### Calculated distance to the site's neighbours, change in volume per atom and maximum gap near the Fermi level of point defects in crystals that contain arsenic

We calculate the distance to the site's neighbours, change in volume per atom and maximum gap near the Fermi level of 9 point defects in crystals that contain arsenic with r2SCAN, using VASP, and collect the results in the table below.

| crystal | crystal structure | defect | mean distance to neighbours (Å) | change in volume (%) | max. gap near the Fermi level (eV) |
|---|---|---|---|---|---|
| Al3In2As3P2 | R3m | Si-doped, cell of 30 atoms | 2.45 | 0.71 | 1.280 |
| GaAlAs2 | R3m | Sn-doped, cell of 28 atoms | 2.65 | 2.67 | 1.087 |
| AlGa2As3 | P3m1 | Si-doped, cell of 24 atoms | 2.41 | 0.31 | 0.898 |
| AlGaInAs3 | P3m1 | Mg-doped, cell of 24 atoms | 2.55 | -0.91 | 0.769 |
| AlIn2As3 | Imm2 | Cd-doped, cell of 30 atoms | 2.63 | 1.36 | 0.704 |
| Ga2InSb2As | I-4m2 | Hf-doped, cell of 30 atoms | 2.77 | 1.00 | 0.554 |
| Ga3InAs4 | P-43m | 6.25% Si | 2.43 | -0.22 | 0.537 |
| In6AsN5 | R3 | 8.33% Ti | 1.97 | -1.31 | 0.253 |
| ZnSnAs2 | I-42d | 6.25% S | 2.55 | 0.30 | 0.223 |

Sorting by change in volume per atom, we find that the distance to the site's neighbours mostly rises along with it. Si-doped AlGa2As3 departs from this tendency. Its change in volume per atom is larger than that of Mg-doped AlGaInAs3 (0.31 % against -0.91 %), but its distance to the site's neighbours is smaller (2.41 Å against 2.55 Å). Sn-doped GaAlAs2 has the largest change in volume per atom in the table (2.67 %), and In6AsN5 with 8.33% Ti has the smallest change in volume per atom (-1.31 %).